### Table of maximum atomic spin moment and distance to the site's neighbours for point defects in crystals that contain silicon

The table lists the maximum atomic spin moment and distance to the site's neighbours of 8 point defects in crystals that contain silicon, as calculated with r2SCAN in the unnamed code.

| crystal | crystal structure | defect | max. spin moment of an atom (μB) | mean distance to neighbours (Å) |
|---|---|---|---|---|
| SiO2 | Ibam | Ag-doped, cell of 54 atoms | 0.17 | 1.9787 |
| ZnSiN2 | Pna2_1 | Sb-doped, cell of 32 atoms | 0.20 | 2.0536 |
| SiGeO4 | Cmmm | Ag-doped, −1.5% biaxial strain in the (001) plane, cell of 48 atoms | 0.33 | 1.9878 |
| SiC | R3m | 3.12% Li | 0.43 | 2.0910 |
| In2Si2O7 | C2/m | B-doped, cell of 44 atoms | 0.56 | 1.4824 |
| CoSi | P2_13 | 25% Be | 0.65 | 2.4858 |
| Cu2SiS3 | Cc | 25% V | 1.31 | 2.2630 |
| CuRh2Si | Heusler | Mn-doped, cell of 32 atoms | 3.93 | 2.5434 |

The distance to the site's neighbours ranges from 1.4824 Å for B-doped In2Si2O7 to 2.5434 Å for Mn-doped CuRh2Si. A general tendency is observed for the maximum atomic spin moment and the distance to the site's neighbours to rise together. An exception is formed by B-doped In2Si2O7 and Sb-doped ZnSiN2: B-doped In2Si2O7 has the larger maximum atomic spin moment (0.56 μB against 0.20 μB), yet its distance to the site's neighbours is smaller (1.4824 Å against 2.0536 Å). A mean distance to the site's neighbours of 1.8163 Å is found for the 3 crystals that contain oxygen. The others average 2.2874 Å.